# Computed volume per atom and density of crystals that contain selenium

Below are 15 crystals that contain selenium. Their volume per atom and density come from calculations with SevenNet-0, run in SevenNet. The mean atomic mass is not a calculated result. It follows directly from the formula of each crystal.

| crystal | structure | volume per atom (Å³) | mean atomic mass (u) | density (g/cm³) |
|---|---|---|---|---|
| Ca2SeS | P-6m2 | 30.776 | 47.8 | 2.58 |
| GaCuSeS | P4/mmm | 17.645 | 61.1 | 5.75 |
| Sr3SeO2 | P-3m1 | 21.585 | 62.3 | 4.79 |
| NaLiNb2Se6 | R32 | 24.708 | 69.0 | 4.63 |
| Zn2CdSe2S | P3m1 | 24.437 | 72.2 | 4.91 |
| YAgSeO | I4_1md | 19.491 | 72.9 | 6.21 |
| Na3LuCdSe4 | P-43m | 29.483 | 74.7 | 4.21 |
| In2Ag2SeS3 | C2 | 26.234 | 77.6 | 4.91 |
| LaInAg2Se2O2 | P4mm | 19.496 | 82.4 | 7.02 |
| Sn2SeS | Pmm2 | 26.972 | 87.1 | 5.36 |
| BaSe | rock salt | 36.829 | 108.2 | 4.88 |
| Sc2BiSbTe4Se2 | Pm | 33.556 | 108.9 | 5.39 |
| Hg4SeS3 | P-43m | 28.020 | 122.2 | 7.24 |
| HgPbSeS | Pmm2 | 33.002 | 129.7 | 6.53 |
| Hg5Te3Se2 | Cm | 34.524 | 154.4 | 7.42 |

For the density, the two ends of the range are Hg5Te3Se2 and Ca2SeS. Hg5Te3Se2 sits at the top with 7.42 g/cm³, and Ca2SeS sits at the bottom with 2.58 g/cm³. For most crystals here, the density and the mean atomic mass change in the same direction. A higher density usually comes with a higher mean atomic mass.

Not every pair fits. Compare GaCuSeS (density 5.75 g/cm³, mean atomic mass 61.1 u) with Na3LuCdSe4 (density 4.21 g/cm³, mean atomic mass 74.7 u). The density is higher for GaCuSeS, and yet the mean atomic mass is lower. The atoms of Na3LuCdSe4 are heavier than those of GaCuSeS, yet Na3LuCdSe4 is the less dense of the two. The reason is that they take up more room, 29.483 Å³ per atom against 17.645 Å³. Density is the mean atomic mass divided by the volume per atom, so the extra room more than makes up for the heavier atoms. A useful pair is Sr3SeO2 and BaSe. Their density is almost equal (4.79 g/cm³ and 4.88 g/cm³), but the mean atomic mass is 62.3 u for Sr3SeO2 and 108.2 u for BaSe. Not every crystal in this list is known to be makeable. Calculations like these do not settle that question, and some of the crystals exist only on paper.